### Results for crystals that contain lithium: volume per atom and density of states near the Fermi level

The table below lists volume per atom and density of states near the Fermi level for 11 crystals that contain lithium, all calculated with PBE in GPAW 26.7.0.

\begin{tabular}{lrrr}
\hline
crystal & structure & volume per atom (Å³) & DOS within 0.2 eV of the Fermi level (states/eV per atom) \\
\hline
LiZnB2 & P-6m2 & 10.453 & 0.155 \\
LiCu3 & I4/mmm & 12.228 & 0.308 \\
LiZn3 & P6\_3/mmc & 14.373 & 0.259 \\
LiCuAg & Imma & 16.727 & 0.314 \\
Li2Cd4AuPt & R3m & 18.248 & 0.286 \\
LiAg2Sn & Heusler & 18.659 & 0.240 \\
LiCd & Fd-3m & 18.948 & 0.338 \\
NaLi2Pb & Heusler & 21.754 & 0.433 \\
LiCdSn & P6\_3/mmc & 23.066 & 0.393 \\
Li2CrTe2 & P-4m2 & 26.445 & 0.410 \\
Li2VTe2 & P-4m2 & 26.724 & 0.493 \\
\hline
\end{tabular}

The largest volume per atom in the table belongs to Li2VTe2, at 26.724 Å³, and the smallest to LiZnB2, at 10.453 Å³. In most cases a higher density of states near the Fermi level goes along with a larger volume per atom. LiCu3 and LiAg2Sn are a case where it does not hold. LiCu3 has 0.308 states/eV per atom for density of states near the Fermi level and LiAg2Sn has 0.240 states/eV per atom, yet the volume per atom of LiCu3 is smaller, at 12.228 Å³ against 18.659 Å³.